## Properties of crystals of two elements: Fermi velocity, mean nearest-neighbour distance and density

This table gives calculated Fermi velocity, mean nearest-neighbour distance and density for 12 crystals of two elements. The calculations used PBE+D3(BJ) and were run in VASP. The mean atomic mass is not a calculated result but follows directly from the chemical formula.

| crystal | mean atomic mass (u) | mean Fermi velocity (×10⁵ m/s) | mean nearest-neighbour distance (Å) | density (g/cm³) |
|---|---|---|---|---|
| AgAu3 (P-3m1) | 174.69 | 12.698 | 2.874 | 16.9 |
| TaTe2 (R3m) | 145.38 | 2.705 | 2.788 | 9.4 |
| In3Ag (P-3m1) | 113.08 | 10.237 | 3.050 | 8.0 |
| InAg (P4/mmm) | 111.34 | 12.069 | 3.035 | 9.2 |
| HfCl (R-3m) | 106.97 | 2.592 | 2.605 | 8.3 |
| AuO2 (fluorite) | 76.32 | 3.240 | 2.234 | 11.1 |
| InS (rock salt) | 73.44 | 7.725 | 2.807 | 5.5 |
| WO2 (fluorite) | 71.95 | 2.025 | 2.132 | 12.0 |
| MgAg (CsCl type) | 66.09 | 12.767 | 2.830 | 6.3 |
| MoCl (R-3m) | 65.70 | 2.365 | 2.459 | 6.4 |
| Ca2P (R-3m) | 37.04 | 2.761 | 2.810 | 1.9 |
| MgN2 (I4/mmm) | 17.44 | 4.242 | 1.554 | 3.0 |

- Among these crystals, In3Ag shows the largest mean nearest-neighbour distance (3.050 Å), while MgN2 shows the smallest (1.554 Å).
- Crystals with a larger mean nearest-neighbour distance generally have a higher Fermi velocity as well.
- Compared with MgN2, HfCl has a larger mean nearest-neighbour distance (2.605 Å versus 1.554 Å) but a lower Fermi velocity (2.592 ×10⁵ m/s versus 4.242 ×10⁵ m/s), contrary to the general pattern.
- With almost equal mean nearest-neighbour distance values of 2.788 Å and 2.807 Å, TaTe2 and InS nevertheless show distinctly different Fermi velocity values, 2.705 ×10⁵ m/s and 7.725 ×10⁵ m/s.